### Table of density of states near the Fermi level and work function for films with (110) faces

For 16 films with (110) faces, density of states near the Fermi level and work function were calculated with LDA using SIESTA. The results are listed below. Before the calculations, each structure was relaxed with r2SCAN.

\begin{tabular}{lrrrr}
\hline
crystal & crystal structure & film & DOS within 0.2 eV of the Fermi level (states/eV per atom) & work function (eV) \\
\hline
Y4HfN5(110) & I4/m & 16.0 Å & 0.16 & 1.3 \\
Si3C(110) & Imm2 & 12.9 Å & 0.16 & 4.6 \\
NiPdSi2(110) & Pmm2 & 6.8 Å & 0.33 & 5.0 \\
Ge3C2(110) & Imm2 & 4.9 Å & 0.34 & 4.7 \\
ZrAu2(110) & I4/mmm & 10.0 Å & 0.51 & 4.5 \\
ZnNi(110) & P4/mmm & 7.5 Å & 0.52 & 4.5 \\
NiH(110) & rock salt & 11.7 Å & 0.54 & 4.4 \\
ZrAg5(110) & P4/mmm & 8.3 Å & 0.62 & 4.1 \\
IrO2(110) & I4\_1/amd & 6.8 Å & 0.71 & 5.9 \\
TiRu(110) & CsCl type & 8.6 Å & 0.74 & 4.5 \\
NbAlRu2(110) & P4/mmm & 6.5 Å & 0.80 & 4.7 \\
CoNiSiGe(110) & Pmm2 & 4.4 Å & 0.98 & 5.0 \\
Sc5NiAg4(110) & P4/mmm & 6.9 Å & 1.02 & 3.2 \\
Nb8Au(110) & I4/mmm & 20.5 Å & 1.05 & 4.3 \\
ScAg(110) & CsCl type & 14.4 Å & 1.05 & 3.3 \\
Nb4WMo5(110) & P4/mmm & 6.8 Å & 1.22 & 4.5 \\
\hline
\end{tabular}

Mean density of states near the Fermi level is 1.02 states/eV per atom for the 3 crystals that contain niobium and 0.59 states/eV per atom for the rest. The data show no consistent pattern between density of states near the Fermi level and work function.